**Crystals of three elements, calculated maximum zone-centre phonon frequency without LO shift, elastic constant C11 and c-axis product of resistivity and mean free path**

Below are the calculated maximum zone-centre phonon frequency without LO shift, elastic constant C11 and c-axis product of resistivity and mean free path of 18 crystals of three elements. All values were obtained with PBEsol in the unnamed plane-wave code.

<table>
<tr><th>crystal</th><th>structure</th><th>max. phonon at Γ, no LO shift (cm⁻¹)</th><th>C11 (GPa)</th><th>c-axis product of resistivity and mean free path (×10⁻¹⁶ Ω m²)</th></tr>
<tr><td>VMoC</td><td>I-4m2</td><td>799.8</td><td>580</td><td>32.012</td></tr>
<tr><td>TiMoC</td><td>I-4m2</td><td>771.4</td><td>471</td><td>16.524</td></tr>
<tr><td>ZrTaC2</td><td>R-3m</td><td>696.4</td><td>551</td><td>9.643</td></tr>
<tr><td>HfWC</td><td>P3m1</td><td>654.3</td><td>438</td><td>46.012</td></tr>
<tr><td>NbAlC2</td><td>P-6m2</td><td>594.2</td><td>473</td><td>52.940</td></tr>
<tr><td>LaZrN2</td><td>R-3m</td><td>534.7</td><td>334</td><td>12.824</td></tr>
<tr><td>RuSiGe</td><td>P4/nmm</td><td>451.3</td><td>266</td><td>20.847</td></tr>
<tr><td>Ti2Ru3W</td><td>P4/mmm</td><td>330.2</td><td>450</td><td>11.323</td></tr>
<tr><td>TiVGe2</td><td>P4/mmm</td><td>327.6</td><td>170</td><td>11.831</td></tr>
<tr><td>Nb3AlCu2</td><td>P4/mmm</td><td>316.3</td><td>279</td><td>38.222</td></tr>
<tr><td>AlNiCu</td><td>I4mm</td><td>313.9</td><td>171</td><td>7.860</td></tr>
<tr><td>Ti2GaMo</td><td>P4/mmm</td><td>295.8</td><td>249</td><td>16.159</td></tr>
<tr><td>TiMoGe</td><td>P3m1</td><td>286.7</td><td>197</td><td>17.723</td></tr>
<tr><td>TiCoAg2</td><td>P4mm</td><td>277.3</td><td>182</td><td>9.819</td></tr>
<tr><td>TaNbMo2</td><td>P4/mmm</td><td>260.0</td><td>414</td><td>6.689</td></tr>
<tr><td>TaRhRu2</td><td>P4/mmm</td><td>218.4</td><td>432</td><td>5.846</td></tr>
<tr><td>Cu2PtW</td><td>P4/mmm</td><td>204.5</td><td>308</td><td>13.226</td></tr>
<tr><td>In2SbP</td><td>R-3m</td><td>183.7</td><td>98</td><td>11.896</td></tr>
</table>

VMoC shows the highest elastic constant C11, 580 GPa, while In2SbP shows the lowest elastic constant C11, 98 GPa. Where the maximum zone-centre phonon frequency without LO shift is higher, the elastic constant C11 is usually higher as well. The tendency does not hold for TiVGe2 and TaRhRu2. Although TiVGe2 has the higher maximum zone-centre phonon frequency without LO shift, 327.6 cm⁻¹ compared with 218.4 cm⁻¹, its elastic constant C11 of 170 GPa is lower than the 432 GPa of TaRhRu2. Although Ti2Ru3W and TiVGe2 differ little in maximum zone-centre phonon frequency without LO shift, with 330.2 cm⁻¹ and 327.6 cm⁻¹, the elastic constant C11 is 450 GPa for Ti2Ru3W and 170 GPa for TiVGe2.